Calculated mean nearest-neighbour distances for a set of crystals that contain silicon

This screening covered 17 crystals that contain silicon. Their mean nearest-neighbour distances were computed with PET-OMAD-S in UPET 0.3.1 and are collected in the table. Unlike the other columns, the mean atomic mass comes from the formula alone, not from the calculations.

| crystal | structure | mean atomic mass (u) | mean nearest-neighbour distance (Å) |
|---|---|---|---|
| HfSiTe | P4/nmm | 111.39 | 2.75 |
| WSiGe | Pmc2_1 | 94.85 | 2.52 |
| Ni2AuPtSi2 | P3m1 | 94.27 | 2.32 |
| Ti4PdPt3Si4 | P-43m | 82.96 | 2.52 |
| TaWSi4 | Cmmm | 79.52 | 2.64 |
| TiIrSi2 | P2_1/m | 74.06 | 2.41 |
| SiSn | C2/c | 73.40 | 2.48 |
| Nb3Co3Si2GeSn | Pm | 70.30 | 2.37 |
| HfTiNb2Si4 | Pm | 65.56 | 2.51 |
| SiGe3 | P2_1/m | 61.49 | 2.41 |
| Nb3VSiC3 | P3m1 | 49.22 | 2.21 |
| VMo2Si2N5 | R3m | 36.90 | 1.98 |
| SiGe5N8 | Pm | 35.95 | 1.81 |
| MgGa2SiN4 | I-42m | 30.98 | 1.85 |
| Mg2SiGeO6 | R3 | 24.53 | 1.85 |
| SiC3 | P-4m2 | 16.03 | 1.68 |
| SiC3 | Cm | 16.03 | 1.61 |

Of all the crystals in the table, HfSiTe has the largest mean nearest-neighbour distance (2.75 Å) and SiC3 (Cm) has the smallest mean nearest-neighbour distance (1.61 Å). There is a general trend for the mean atomic mass and the mean nearest-neighbour distance to rise together, although it does not hold for every crystal. Compare Ni2AuPtSi2 and HfTiNb2Si4. The mean atomic mass of Ni2AuPtSi2 (94.27 u) is higher than that of HfTiNb2Si4 (65.56 u), but the mean nearest-neighbour distance of Ni2AuPtSi2 (2.32 Å) is smaller than that of HfTiNb2Si4 (2.51 Å).